Calculated density of states near the Fermi level, surface energy, mean nearest-neighbour distance and work function of films with (110) faces

The table lists density of states near the Fermi level, surface energy, mean nearest-neighbour distance and work function for 17 films with (110) faces, calculated with PBEsol in the unnamed plane-wave code.

```
crystal        crystal structure    film  DOS within 0.2 eV of the Fermi level (states/eV per atom)  surface energy (J/m²)  mean nearest-neighbour distance (Å)  work function (eV)
Li(110)                      fcc   9.2 Å                                                        0.6                   0.56                                 3.03                3.09
Th(110)                      fcc   5.3 Å                                                        2.0                   1.44                                 3.39                3.20
NbO(110)                   Pm-3m   7.9 Å                                                        0.7                   2.43                                 2.05                3.40
HfTiSi4(110)                F222   4.2 Å                                                        0.5                   2.14                                 2.46                3.65
ThGa4Co(110)                Cmcm  11.9 Å                                                        0.5                   1.49                                 2.52                3.74
TiSiGe(110)                 F222   4.2 Å                                                        0.5                   1.94                                 2.50                3.86
In(110)                      bcc  15.8 Å                                                        0.5                   0.44                                 3.19                4.00
TiAl2Ag(110)              P4/mmm   4.1 Å                                                        0.8                   1.48                                 2.70                4.11
Cu(110)                      fcc   8.8 Å                                                        0.3                   1.92                                 2.46                4.48
W6Mo(110)                   C2/m   8.7 Å                                                        0.8                   3.79                                 2.61                4.65
GaPt(110)                  P2_13  10.4 Å                                                        0.4                   1.43                                 2.52                4.76
AlCoCu(110)                 I4mm   6.0 Å                                                        1.0                   2.03                                 2.41                4.81
Al2NiRu(110)              P4/mmm   4.2 Å                                                        0.9                   2.33                                 2.46                4.85
MnCo2Si(110)             Heusler   5.9 Å                                                        0.8                   2.49                                 2.35                4.85
MnCoNiPd(110)               Pmm2   8.5 Å                                                        1.0                   1.98                                 2.44                4.86
Al2CoIr(110)             Heusler   4.1 Å                                                        1.2                   2.43                                 2.51                4.91
Al5Co4Ru(110)             P4/mmm   8.1 Å                                                        0.9                   2.46                                 2.43                4.92
```

Crystals whose surface energy is higher tend to have a smaller mean nearest-neighbour distance. Compared with MnCoNiPd(110), W6Mo(110) has a higher surface energy (3.79 J/m², 1.98 J/m²) and still a larger mean nearest-neighbour distance (2.61 Å, 2.44 Å). The largest mean nearest-neighbour distance belongs to Th(110) (3.39 Å), the smallest to NbO(110) (2.05 Å). Similar surface energy, different mean nearest-neighbour distance: Th(110) has 1.44 J/m² and 3.39 Å, GaPt(110) has 1.43 J/m² and 2.52 Å.